# Crystals of space group P3m1 that contain nitrogen: minimum direct gaps

This table collects calculated minimum direct gaps for 16 crystals of space group P3m1 that contain nitrogen, obtained with LDA as implemented in FLEUR. The crystal structures were relaxed with PBE before these calculations. From the formula alone follows the mean atomic mass, so this column is not a calculated result.

| crystal | minimum direct gap (eV) | mean atomic mass (u) |
|---|---|---|
| GaInN2 | 0.2 | 53 |
| Ga3InN4 | 0.6 | 48 |
| ScInN2 | 1.3 | 47 |
| Y3Sc2InN6 | 1.0 | 46 |
| Y3Sc2GaN6 | 0.9 | 43 |
| Al2InN3 | 1.1 | 35 |
| GaBPN | 0.4 | 31 |
| ZnSiN2 | 0.7 | 30 |
| YAl3N4 | 2.5 | 28 |
| GaAl3N4 | 3.2 | 26 |
| ScAlN2 | 3.1 | 25 |
| ScAl3N4 | 2.9 | 23 |
| ScBN2 | 2.0 | 21 |
| AlBPN | 1.3 | 21 |
| MgSiN2 | 1.5 | 20 |
| AlBN2 | 5.0 | 16 |

On the whole, the mean atomic mass runs against the minimum direct gap, with a larger minimum direct gap usually accompanied by a lower mean atomic mass. One case against the tendency: GaAl3N4, with a larger minimum direct gap than MgSiN2 (3.2 eV against 1.5 eV), has a mean atomic mass of 26 u, which is higher than the 20 u of MgSiN2. In the data for ScInN2 and ZnSiN2, too, the tendency does not hold. The minimum direct gap is larger for ScInN2 (1.3 eV) than for ZnSiN2 (0.7 eV), yet the mean atomic mass of ScInN2 is higher, with 47 u against 30 u. The 7 crystals that contain aluminium have a mean minimum direct gap of 2.7 eV, while the others average 1.0 eV.